The following table holds volume per atom, elastic constant C44, elastic constant C12 and Young's modulus of 8 crystals that contain potassium, as computed with SevenNet-l3i5+D3(BJ) in SevenNet 0.13.0.

| crystal | structure | volume per atom (Å³) | C44 (GPa) | C12 (GPa) | Young's modulus (GPa) |
|---|---|---|---|---|---|
| CsKSI3Br3 | R3m | 36.134 | 2.11 | 11.84 | 7.2 |
| K2Se | antifluorite | 36.593 | 6.42 | 12.72 | 19.0 |
| KYI2F2 | R3m | 27.259 | 11.25 | 22.95 | 31.3 |
| K4TaSbO6 | P3 | 17.073 | 6.14 | 37.07 | 45.4 |
| KLiNbSbO6 | R3 | 12.090 | 75.35 | 53.66 | 190.2 |
| KCdCClO3 | P-6m2 | 16.605 | 13.10 | 56.64 | 46.5 |
| KCdHCO3 | P-6m2 | 13.645 | 13.27 | 61.01 | 41.5 |
| KNaTa2O6 | P4/mmm | 12.674 | 73.50 | 75.16 | 273.1 |

KNaTa2O6 has the highest Young's modulus in the table, at 273.1 GPa, and CsKSI3Br3 the lowest, at 7.2 GPa. The table shows the Young's modulus mostly running against the volume per atom: larger volume per atom, lower Young's modulus. Not every pair follows the pattern. For K2Se and CsKSI3Br3, the volumes per atom are 36.593 Å³ and 36.134 Å³, so K2Se has the larger volume per atom, yet the Young's moduli are 19.0 GPa and 7.2 GPa, and the Young's modulus of K2Se is the higher one. Mean Young's modulus: 119.3 GPa for the 5 crystals that contain oxygen, 19.2 GPa for all others.